## The Debye temperature, bulk modulus and Poisson's ratio of crystals that contain zinc from calculation

The following table reports calculated values of the Debye temperature, bulk modulus and Poisson's ratio for 11 crystals that contain zinc, obtained at the PET-OMAD-S level in UPET 0.3.1.

| crystal | elastic Debye temperature (K) | bulk modulus (GPa) | Poisson's ratio |
|---|---|---|---|
| ZnIn (C2/m) | 171 | 52 | 0.38 |
| MgZnTe2 (P-4m2) | 198 | 41 | 0.33 |
| MgZnCd2S4 (P3m1) | 259 | 61 | 0.36 |
| Zn8Te4SeS3 (I-4m2) | 265 | 58 | 0.30 |
| Mg2ZnCdSeS3 (Cm) | 269 | 58 | 0.35 |
| MgZnCdS3 (C222_1) | 280 | 63 | 0.35 |
| Zn6Se5S (Cm) | 281 | 64 | 0.30 |
| Zn4Se3S (P-43m) | 286 | 65 | 0.30 |
| Li4Mg3ZnAs4 (P-43m) | 393 | 46 | 0.20 |
| ZnBeS2 (R3m) | 464 | 84 | 0.28 |
| ZnSiN2 (P3m1) | 670 | 182 | 0.28 |

Taken together, the entries show the Poisson's ratio falling as the Debye temperature grows in most cases, so that a higher Debye temperature mostly goes with a lower Poisson's ratio. One pair that goes against it is MgZnCdS3 and Zn8Te4SeS3. Although MgZnCdS3 has the higher Debye temperature, 280 K compared with 265 K, its Poisson's ratio of 0.35 is higher than the 0.30 of Zn8Te4SeS3. A mean Poisson's ratio of 0.35 is found for the 3 crystals that contain cadmium, whereas the others reach an average of 0.30. The highest Poisson's ratio in the set belongs to ZnIn (0.38), and the lowest to Li4Mg3ZnAs4 (0.20). Calculations such as these say nothing about whether all of the crystals can be made, and some remain purely hypothetical.